# Computed change in volume per atom and maximum gap near the Fermi level for point defects in crystals that contain magnesium

This table covers 16 point defects in crystals that contain magnesium. For each crystal it gives the change in volume per atom and maximum gap near the Fermi level. The values come from calculations with HSE06 in the unnamed code.

```
crystal,crystal structure,defect,change in volume (%),max. gap near the Fermi level (eV)
MgTe,R3m,"Se-doped, cell of 42 atoms",-1.166,3.3
MgGeO3,R-3,16.7% S,21.260,4.5
MgSiO3,C2/c,"B-doped, cell of 40 atoms",-2.185,4.3
Mg3BN3,P6_3/mmc,"Ge-doped, cell of 56 atoms",1.575,1.2
Mg2AlAgS4,I-42m,"Ca-doped, cell of 64 atoms",1.033,3.5
MgSe,wurtzite,"Bi-doped, cell of 48 atoms",1.853,1.5
Mg2C,antifluorite,6.25% Se,5.072,0.8
MgTiNi2Sb2,I-42d,6.25% Te,0.097,0.4
MgHg3Te4,I-42m,"Cd-doped, cell of 32 atoms",-0.002,0.8
MgWO4,P2/c,25% Cu,0.105,3.1
Mg2ZnSe2S,Cmc2_1,"Te-doped, cell of 48 atoms",1.004,3.4
MgPb5Se4S2,C2/m,"In-doped, cell of 48 atoms",-0.506,0.7
MgSiN2,Pna2_1,"Cl-doped, cell of 32 atoms",5.667,2.9
MgAg2SnTe4,I-42m,"In-doped, cell of 40 atoms",0.784,0.6
Mg2PN3,Cmc2_1,"Mn-doped, cell of 48 atoms",0.312,4.4
MgBi2O6,P4_2/mnm,6.25% As,-1.681,1.2
```

There is no clear link between the change in volume per atom and the maximum gap near the Fermi level in this set. MgGeO3 with 16.7% S has the largest change in volume per atom, with 21.260 %. B-doped MgSiO3 has the smallest, with -2.185 %.